Calculated lattice parameter c, mean nearest-neighbour distance and Fermi velocity of crystals of the WC type

For 12 crystals of the WC type, the lattice parameter c, mean nearest-neighbour distance and Fermi velocity given below were calculated at the MS2 level using VASP 6.6.1.

```
crystal	c (Å)	mean nearest-neighbour distance (Å)	mean Fermi velocity (×10⁵ m/s)
LuHf	5.14	3.20	3.0
ZrHf	5.07	3.13	3.5
MgHf	5.43	3.00	3.8
HfV	4.32	2.81	2.9
InP	3.39	2.77	8.7
AuPt	4.77	2.77	7.2
NbCo	4.25	2.67	3.4
TaCo	4.19	2.65	3.3
HfN	2.88	2.28	3.5
MoC	2.82	2.19	5.6
WN	2.89	2.18	7.4
MoN	2.85	2.18	6.4
```

As a rule, though not without exception, the crystals with a larger lattice parameter c also show a larger mean nearest-neighbour distance. NbCo and InP run against this tendency. The lattice parameter c of NbCo is larger (4.25 Å against 3.39 Å), yet its mean nearest-neighbour distance is smaller (2.67 Å against 2.77 Å).